**Crystals that contain oxygen: birefringence and mean nearest-neighbour distance**

The table below gives the birefringence and mean nearest-neighbour distance of 9 crystals that contain oxygen, calculated with PBEsol in VASP 6.6.1.

```
crystal    structure  birefringence, extraordinary less ordinary index  mean nearest-neighbour distance (Å)
BaSrHf2O6      Fm-3m                                             0.000                                 2.23
Ba2TaBiO6        R-3                                            -0.029                                 2.17
Lu2O3           R-3c                                            -0.055                                 2.16
Ba2ZnTeO6      Fm-3m                                             0.000                                 2.15
Sr3LiSbO6       R-3c                                            -0.024                                 2.15
LuTaO4         P-4m2                                            -0.279                                 2.07
CdRh2O4       spinel                                             0.000                                 2.06
YTaSi2O8         I-4                                            -0.040                                 1.74
Mg3P2O8         R-3m                                            -0.012                                 1.65
```

No clear relationship between the mean nearest-neighbour distance and the birefringence emerges from this table. Comparing LuTaO4 with CdRh2O4 shows that similar mean nearest-neighbour distances (2.07 Å, 2.06 Å) can coexist with quite different birefringences (-0.279, 0.000).